This table holds calculated values of electron affinity and layer spacing for 9 sheets that contain bromine. The calculations used r2SCAN+rVV10 and were run in the unnamed plane-wave code.

| crystal | form | electron affinity (eV) | layer spacing (Å) |
|---|---|---|---|
| PbBr2 | 2 layers | 4.153 | 6.33 |
| AlBr3 | 3 layers | 2.944 | 6.23 |
| GeSnI2Br2 | 2 layers | 4.112 | 6.72 |
| LiBiBr2Cl2 | 5 layers | 4.021 | 4.95 |
| CrBr2 | 4 layers | 4.447 | 6.15 |
| HfBrN | 2 layers | 3.867 | 8.64 |
| CrSBr | 2 layers | 5.442 | 8.00 |
| MoTe4Br | 2 layers | 4.008 | 6.67 |
| NiBr2 | 3 layers | 4.886 | 6.12 |

At the top of the layer spacing range stands HfBrN with 8.64 Å. At the bottom stands LiBiBr2Cl2 with 4.95 Å. Across the table, the electron affinity and the layer spacing vary without a clear connection. LiBiBr2Cl2 and MoTe4Br have nearly the same electron affinity, 4.021 eV and 4.008 eV, but clearly different layer spacings, 4.95 Å and 6.67 Å.